We calculate change in volume per atom, density of states near the Fermi level and distance to the site's neighbours for 10 point defects in crystals that contain yttrium with PBEsol, using GPAW 26.7.0, and list them below.

```
crystal  crystal structure                                            defect  change in volume (%)  DOS within 0.4 eV of the Fermi level (states/eV per atom)  mean distance to neighbours (Å)
YMg2              P6_3/mmc                                            25% Sr                   4.5                                                       1.00                            3.632
YCu              CsCl type                        Cd-doped, cell of 32 atoms                   1.5                                                       0.72                            3.071
YRh2           cubic Laves                                            25% La                   1.7                                                       0.70                            3.158
YAlIr                 Imma                                            25% Zn                  −0.7                                                       0.61                            2.663
YPb3            Cu3Au type                                            25% Ca                   1.0                                                       0.52                            3.417
YSi2                P6/mmm                                          12.5% Ge                   1.4                                                       0.52                            2.433
YCo2B2              I4/mmm                        Mn-doped, cell of 25 atoms                   1.0                                                       0.46                            1.986
YGa2                P6/mmm                        Cd-doped, cell of 24 atoms                  −1.9                                                       0.44                            2.552
YP               rock salt                                            25% Zr                  −5.7                                                       0.21                            2.746
YSc2N3                Fmmm  10% Zr, −2.25% biaxial strain in the (110) plane                   0.0                                                       0.08                            2.243
```

Of all entries, Mn-doped YCo2B2 shows the smallest distance to the site's neighbours, 1.986 Å, and YMg2 with 25% Sr the largest distance to the site's neighbours, 3.632 Å. Sorting by distance to the site's neighbours roughly sorts by density of states near the Fermi level too: the larger the distance to the site's neighbours, the higher the density of states near the Fermi level, on the whole. Exceptions exist, among them YP with 25% Zr and YSi2 with 12.5% Ge. The distance to the site's neighbours of YP with 25% Zr is larger (2.746 Å versus 2.433 Å), while its density of states near the Fermi level is lower (0.21 states/eV per atom versus 0.52 states/eV per atom).